For 11 crystals that contain oxygen, the band gap, volume per atom and density were computed with SIESTA using LDA. The values are collected in the table below. Strictly speaking, the mean atomic mass is not an outcome of the calculations but a consequence of the composition given by the formula.

| crystal | band gap (eV) | volume per atom (Å³) | mean atomic mass (u) | density (g/cm³) |
|---|---|---|---|---|
| PdO (P4_2/mmc) | 0.00 | 11.973 | 61.2 | 8.5 |
| InAg5AsO6 (P312) | 0.00 | 12.964 | 63.5 | 8.1 |
| SrPbO2 (Pmc2_1) | 0.95 | 16.746 | 81.7 | 8.1 |
| HfV2WO8 (Pmmm) | 0.00 | 10.627 | 49.4 | 7.7 |
| MgCdWMoO8 (P2) | 2.51 | 11.411 | 45.4 | 6.6 |
| ZrWO5 (Pm) | 0.43 | 13.092 | 50.7 | 6.4 |
| NbBO4 (I4_1/amd) | 2.71 | 8.675 | 28.0 | 5.4 |
| YNbO4 (Cmmm) | 2.18 | 12.829 | 41.0 | 5.3 |
| ZrTiO4 (I-4m2) | 2.23 | 12.527 | 33.8 | 4.5 |
| MgTiO3 (R-3) | 3.64 | 9.978 | 24.0 | 4.0 |
| RbTiSeO (Pmm2) | 0.00 | 23.771 | 57.1 | 4.0 |

The 3 crystals that contain titanium have a mean density of 4.2 g/cm³, compared with 7.0 g/cm³ for the rest. Crystals with a higher mean atomic mass tend to have a higher density as well. A comparison of RbTiSeO with NbBO4 runs the other way. With 57.1 u against 28.0 u, the mean atomic mass of RbTiSeO is higher, while its density, 4.0 g/cm³ against 5.4 g/cm³, is lower. Of the two, RbTiSeO has both the heavier atoms and the lower density. The volume per atom resolves this: 23.771 Å³ for RbTiSeO, 8.675 Å³ for NbBO4. With density defined as mass over volume per atom, the larger room per atom in RbTiSeO accounts for the difference.

Calculated with LDA, volumes are usually slightly below the measured values and densities slightly above them.